Maximum atomic spin moments of crystals that contain manganese

For 10 crystals that contain manganese, the maximum atomic spin moments were calculated with revPBE, using Quantum ESPRESSO 7.5. The results are gathered in the table below. The crystal structures were relaxed beforehand with PBEsol, a different method from the one used for these values. The column with the mean atomic mass is not calculated. Its values follow from the formula of each crystal.

```json
[
  {"crystal": "LaMn2Ag3 (P6/mmm)", "mean atomic mass (u)": 95, "max. spin moment of an atom (μB)": 3.63},
  {"crystal": "Mn2CoNi5 (Pmmm)", "mean atomic mass (u)": 58, "max. spin moment of an atom (μB)": 2.86},
  {"crystal": "MnCd4Se5 (R3m)", "mean atomic mass (u)": 90, "max. spin moment of an atom (μB)": 4.20},
  {"crystal": "LaMn2Ni3 (P6/mmm)", "mean atomic mass (u)": 71, "max. spin moment of an atom (μB)": 3.07},
  {"crystal": "MnCd2O4 (I4/mmm)", "mean atomic mass (u)": 49, "max. spin moment of an atom (μB)": 2.24},
  {"crystal": "MnFe2Pd4Pt5 (Pmm2)", "mean atomic mass (u)": 131, "max. spin moment of an atom (μB)": 3.77},
  {"crystal": "MnHg (CsCl type)", "mean atomic mass (u)": 128, "max. spin moment of an atom (μB)": 3.77},
  {"crystal": "BaMnBiP (I4/mmm)", "mean atomic mass (u)": 108, "max. spin moment of an atom (μB)": 3.28},
  {"crystal": "MnFeNi2 (Pmmm)", "mean atomic mass (u)": 57, "max. spin moment of an atom (μB)": 2.84},
  {"crystal": "Mn2Ni5Pt (Pmmm)", "mean atomic mass (u)": 75, "max. spin moment of an atom (μB)": 3.15}
]
```

There is a tendency in the table for the mean atomic mass to be higher where the maximum atomic spin moment is larger. We should not read too much into this tendency. For MnCd4Se5 the maximum atomic spin moment is 4.20 μB and for BaMnBiP it is 3.28 μB, so MnCd4Se5 has the larger maximum atomic spin moment. Its mean atomic mass, however, is lower, at 90 u against 108 u. The mean maximum atomic spin moment is 2.98 μB for the 4 crystals that contain nickel, and 3.48 μB for those that do not. Of all the crystals listed, MnCd4Se5 has the largest maximum atomic spin moment, at 4.20 μB. The smallest maximum atomic spin moment belongs to MnCd2O4, at 2.24 μB.